The table below covers 9 crystals of three elements and gives the Young's modulus and minimum direct gap of each. rev-vdW-DF2 calculations in VASP 6.6.1 supply every value.

| crystal | Young's modulus (GPa) | minimum direct gap (eV) |
|---|---|---|
| CdPbBr4 (P2/m) | 21.1 | 2.899 |
| ScNiSb (half-Heusler) | 168.4 | 1.246 |
| B3PN2 (R32) | 98.8 | 2.048 |
| SnPbBr6 (P312) | 7.0 | 1.545 |
| BSbN2 (P-3m1) | 91.9 | 2.202 |
| La2GeBr2 (R-3m) | 35.7 | 0.448 |
| CrMoS4 (P-6m2) | 94.8 | 0.694 |
| Pb3Te2Se (P-3m1) | 65.7 | 0.632 |
| P2Te2Se (R-3m) | 66.1 | 0.385 |

The table's largest minimum direct gap belongs to CdPbBr4 (2.899 eV), its smallest to P2Te2Se (0.385 eV). The minimum direct gap varies without any clear dependence on the Young's modulus.